**Table of crystals that contain hafnium with their density, minimum direct gap and mean nearest-neighbour distance**

Calculations with PBEsol, run in GPAW 26.7.0, provide the density, minimum direct gap and mean nearest-neighbour distance of the 13 crystals that contain hafnium in the table below.

```
crystal        structure  density (g/cm³)  minimum direct gap (eV)  mean nearest-neighbour distance (Å)
HfNiPb      half-Heusler           12.861                     1.17                               2.6511
HfC          zinc blende           10.063                     0.19                               2.1693
Hf3TiO8            I-42m            9.126                     3.51                               1.9786
HfZnO3               R3c            8.425                     3.55                               2.0059
CaHf2PbO6           Pmm2            8.320                     3.24                               2.1130
BaSrHf2O6           Imm2            8.012                     3.91                               2.1873
Zr3HfO8            P-42m            7.307                     4.23                               2.0666
HfTiO4           P-42_1m            7.015                     2.46                               1.9731
Zr2HfTiO8            I-4            6.863                     3.50                               1.9752
KBaHfNbO6          F-43m            6.646                     2.40                               2.1800
BaMgZrHfO6          Pmmm            6.273                     2.08                               2.2256
Zr2HfTiO8             Cm            5.545                     3.07                               2.0037
ZrHf2TiS8          I-42m            5.290                     0.66                               2.4251
```

We find no clear pattern between the density and the minimum direct gap in these crystals. Crystals that contain zirconium, 5 in this table, reach a mean density of 6.256 g/cm³, while the others average 8.809 g/cm³. The results do not tell us whether each of these crystals can be made. Some are known only on paper.